What follows is a table of 10 point defects in crystals that contain molybdenum with their distance to the site's neighbours and change in volume per atom, each value calculated with PBE in GPAW.

| crystal | crystal structure | defect | mean distance to neighbours (Å) | change in volume (%) |
|---|---|---|---|---|
| MoH | P4_2/mmc | 12.5% F | 2.09 | 6.7 |
| Mo3PC2 | R32 | Te-doped, cell of 24 atoms | 2.56 | 6.6 |
| W2MoN3 | Pmn2_1 | 8.33% O | 2.32 | 1.5 |
| Al5CuWMo | P4/mmm | Pd-doped, cell of 32 atoms | 2.74 | 0.9 |
| HfMoN2 | P-6m2 | 25% C | 2.22 | 0.7 |
| Co6WMo | P-6m2 | 16.7% Ni | 2.54 | 0.3 |
| GaMo3 | Pm-3n | Al-doped, cell of 32 atoms | 2.77 | 0.0 |
| MoGe2 | I4/mmm | Ga-doped, cell of 27 atoms | 2.75 | 0.0 |
| Zr2Rh3Mo | R-3m | Ta-doped, −1.5% biaxial strain in the (0001) plane, cell of 24 atoms | 3.07 | -0.3 |
| MoSiGe | I4mm | 20% Cu | 2.66 | -0.6 |

The change in volume per atom and the distance to the site's neighbours broadly run against each other here, so that a larger change in volume per atom usually comes with a smaller distance to the site's neighbours. Te-doped Mo3PC2 and HfMoN2 with 25% C go against the trend. With a change in volume per atom of 6.6 %, Te-doped Mo3PC2 lies above HfMoN2 with 25% C at 0.7 %, while its distance to the site's neighbours is larger, at 2.56 Å against 2.22 Å. The same happens with Al-doped GaMo3 and MoSiGe with 20% Cu. At 0.0 %, Al-doped GaMo3 has a larger change in volume per atom than MoSiGe with 20% Cu (-0.6 %), but its distance to the site's neighbours (2.77 Å) is still larger than that of MoSiGe with 20% Cu (2.66 Å).